### Band gap, effective electron mass, formation energy and volume per atom for crystals that contain lithium

The table below covers 8 crystals that contain lithium. For each one it gives the band gap, effective electron mass, formation energy and volume per atom as I computed them with TM in VASP.

| crystal | band gap (eV) | electron mass (mₑ) | formation energy (eV/atom) | volume per atom (Å³) |
|---|---|---|---|---|
| LiAlC (half-Heusler) | 0.74 | 0.264 | -0.1496 | 9.637 |
| Li2SnTe3 (Imm2) | 0.62 | 0.271 | -0.5829 | 31.421 |
| LiGaC (half-Heusler) | 0.86 | 0.292 | 0.0714 | 9.989 |
| LiInS2 (I-42d) | 2.43 | 0.306 | -1.0075 | 22.265 |
| Li2SiTe3 (Imm2) | 0.30 | 0.309 | -0.5147 | 28.475 |
| LiInO2 (R-3m) | 2.41 | 0.322 | -1.8561 | 10.858 |
| LiInS2 (R-3m) | 1.91 | 0.475 | -1.0275 | 18.257 |
| KLiNb2O6 (R3) | 3.14 | 1.468 | -2.5888 | 12.400 |

As a rough trend, the entries with a larger effective electron mass have a lower formation energy. One case that doesn't fit is LiGaC compared with LiAlC. The effective electron mass of LiGaC is 0.292 mₑ and that of LiAlC is 0.264 mₑ, but the formation energy of LiGaC (0.0714 eV/atom) is higher than the -0.1496 eV/atom of LiAlC. I get the largest effective electron mass for KLiNb2O6, 1.468 mₑ, and the smallest effective electron mass for LiAlC, 0.264 mₑ.